The table lists density of states near the Fermi level and work function for 6 films that contain silicon, calculated with RPBE in SIESTA. Structures: relaxed with LDA prior to these calculations.

```
crystal,crystal structure,film,DOS within 0.2 eV of the Fermi level (states/eV per atom),work function (eV)
Hf2V3Si10(001),–,"10 Å, Hf at the surface",0.598,2.61
VSi2(001),–,"10 Å, V at the surface",0.772,3.96
NiPdSiGe(010),Pmc2_1,11.8 Å,0.412,3.97
TiTaSi4(010),P2_1/m,3.6 Å,0.556,4.09
Ni2SiGe(100),P2_1,13.6 Å,0.377,4.32
NiIr2Si6(100),Immm,5.9 Å,0.474,4.62
```

Density of states near the Fermi level: maximum 0.772 states/eV per atom (VSi2(001)), minimum 0.377 states/eV per atom (Ni2SiGe(100)). Crystals with a larger work function mostly have a lower density of states near the Fermi level. VSi2(001) and Hf2V3Si10(001) depart from this. The work function of VSi2(001) is larger (3.96 eV against 2.61 eV), but its density of states near the Fermi level is higher (0.772 states/eV per atom against 0.598 states/eV per atom).